# Table of outward shift of the neighbours and maximum shift of a host atom for arsenic vacancies in crystals that contain arsenic

The values below are outward shift of the neighbours and maximum shift of a host atom of 8 arsenic vacancies in crystals that contain arsenic, computed with PET-MAD-S 1.6 as implemented in UPET.

\begin{tabular}{lrrrr}
\hline
crystal & crystal structure & defect & mean outward shift of neighbours (Å) & max. shift of a host atom (Å) \\
\hline
Cd2AsP3 & C2 & As vacancy, cell of 23 atoms & -0.57 & 0.6 \\
Ga4SbAsP2 & I-4 & As vacancy, cell of 39 atoms & -0.16 & 0.6 \\
AlGaAsN & P3m1 & As vacancy (next to 3 Al and 1 Ga), cell of 31 atoms & -0.12 & 0.5 \\
MgSnAs2 & R3m & As vacancy (next to 3 Mg and 1 Sn), cell of 27 atoms & 0.02 & 0.4 \\
OsAs2 & Pnnm & As vacancy, cell of 23 atoms & 0.13 & 0.2 \\
ScAs & rock salt & As vacancy, cell of 31 atoms & 0.13 & 0.1 \\
HfMoAs2 & Imm2 & As vacancy (next to 4 Hf and 2 Mo), cell of 35 atoms & -0.05 & 0.1 \\
NiAs2 & Pa-3 & As vacancy, cell of 23 atoms & 0.07 & 0.1 \\
\hline
\end{tabular}

Where the outward shift of the neighbours is larger, the maximum shift of a host atom is usually smaller. Against this tendency, the As vacancy in OsAs2 combines a larger outward shift of the neighbours than the As vacancy in HfMoAs2 (0.13 Å against -0.05 Å) with a maximum shift of a host atom that is larger (0.2 Å against 0.1 Å).